### Calculated change in volume per atom, maximum gap near the Fermi level and distance to the site's neighbours for point defects in crystals that contain zinc

This table covers 11 point defects in crystals that contain zinc. It shows change in volume per atom, maximum gap near the Fermi level and distance to the site's neighbours. Each value is an r2SCAN result from the unnamed code.

```json
[
  {"crystal": "Cu2ZnSnSe4", "crystal structure": "I-4", "defect": "Y-doped, cell of 32 atoms", "change in volume (%)": 0.9, "max. gap near the Fermi level (eV)": 0.344, "mean distance to neighbours (Å)": 2.7121},
  {"crystal": "ZnCu2SiTe4", "crystal structure": "I-42m", "defect": "Au-doped, cell of 32 atoms", "change in volume (%)": 0.2, "max. gap near the Fermi level (eV)": 0.413, "mean distance to neighbours (Å)": 2.7113},
  {"crystal": "ZnInAsTe", "crystal structure": "R3m", "defect": "Br-doped, cell of 28 atoms", "change in volume (%)": 1.2, "max. gap near the Fermi level (eV)": 0.630, "mean distance to neighbours (Å)": 2.8543},
  {"crystal": "ZnAg2SnS4", "crystal structure": "I-42m", "defect": "Ge-doped, cell of 32 atoms", "change in volume (%)": -1.7, "max. gap near the Fermi level (eV)": 0.759, "mean distance to neighbours (Å)": 2.2522},
  {"crystal": "Zn2CdHgSe2S2", "crystal structure": "Pm", "defect": "Li-doped, cell of 32 atoms", "change in volume (%)": -2.1, "max. gap near the Fermi level (eV)": 1.183, "mean distance to neighbours (Å)": 2.4398},
  {"crystal": "Zn3CdTe2SeS", "crystal structure": "Cm", "defect": "Cl-doped, cell of 32 atoms", "change in volume (%)": 2.4, "max. gap near the Fermi level (eV)": 1.267, "mean distance to neighbours (Å)": 2.7748},
  {"crystal": "MgZnO2", "crystal structure": "P3m1", "defect": "Sn-doped, cell of 48 atoms", "change in volume (%)": 2.0, "max. gap near the Fermi level (eV)": 1.454, "mean distance to neighbours (Å)": 2.2807},
  {"crystal": "Mg3Zn3SeS5", "crystal structure": "P3m1", "defect": "Au-doped, cell of 36 atoms", "change in volume (%)": 0.6, "max. gap near the Fermi level (eV)": 1.750, "mean distance to neighbours (Å)": 2.5370},
  {"crystal": "Zn2SiSnO6", "crystal structure": "R3", "defect": "Ag-doped, cell of 40 atoms", "change in volume (%)": 2.3, "max. gap near the Fermi level (eV)": 2.007, "mean distance to neighbours (Å)": 2.1516},
  {"crystal": "ScZnAlO4", "crystal structure": "R3m", "defect": "In-doped, −3% biaxial strain in the (0001) plane, cell of 28 atoms", "change in volume (%)": 2.4, "max. gap near the Fermi level (eV)": 3.007, "mean distance to neighbours (Å)": 2.1065},
  {"crystal": "ZnCN2", "crystal structure": "I-42d", "defect": "Cd-doped, cell of 48 atoms", "change in volume (%)": 2.0, "max. gap near the Fermi level (eV)": 3.662, "mean distance to neighbours (Å)": 2.2110}
]
```

Look at distance to the site's neighbours and maximum gap near the Fermi level side by side. A larger distance to the site's neighbours usually comes with a smaller maximum gap near the Fermi level. One exception is Au-doped Mg3Zn3SeS5 compared with Ge-doped ZnAg2SnS4. The distance to the site's neighbours of Au-doped Mg3Zn3SeS5 is larger (2.5370 Å against 2.2522 Å). Its maximum gap near the Fermi level, 1.750 eV, is still larger than the 0.759 eV of Ge-doped ZnAg2SnS4. Group the crystals by whether they contain tellurium. There are 3 that do, with a mean distance to the site's neighbours of 2.7801 Å. The others have a mean of 2.3364 Å. At the top of the range is Br-doped ZnInAsTe, with the largest distance to the site's neighbours: 2.8543 Å. At the bottom is In-doped ScZnAlO4, with 2.1065 Å.